Listed are 7 crystals that contain phosphorus. For each, elastic constant C13, linear thermal expansion coefficient at 300 K and shear modulus were calculated with PET-OMAD-S, using UPET.

| crystal | C13 (GPa) | linear thermal expansion at 300 K (×10⁻⁶/K) | shear modulus (GPa) |
|---|---|---|---|
| GaAlP2 (P3m1) | 39 | 4.2 | 42.6 |
| AlIn3P4 (P3m1) | 40 | 4.7 | 31.9 |
| BaFe2P2 (I4/mmm) | 45 | 15.2 | 54.0 |
| Ga4SbAs2P (P-42m) | 45 | 5.3 | 37.4 |
| AlGa2AsP2 (I-4m2) | 56 | 4.8 | 42.2 |
| GaBP2 (R3m) | 57 | 4.8 | 65.1 |
| WP (WC type) | 217 | 4.9 | 124.5 |

A higher elastic constant C13 mostly goes with a higher shear modulus. Ga4SbAs2P and GaAlP2 do not follow this tendency. The elastic constant C13 of Ga4SbAs2P is higher (45 GPa vs. 39 GPa), yet its shear modulus is lower than that of GaAlP2 (37.4 GPa vs. 42.6 GPa).

Among the crystals listed, shear modulus is highest for WP and lowest for AlIn3P4, with 124.5 GPa and 31.9 GPa respectively. Crystals that contain aluminium (3 entries) have a mean shear modulus of 38.9 GPa, the others one of 70.2 GPa.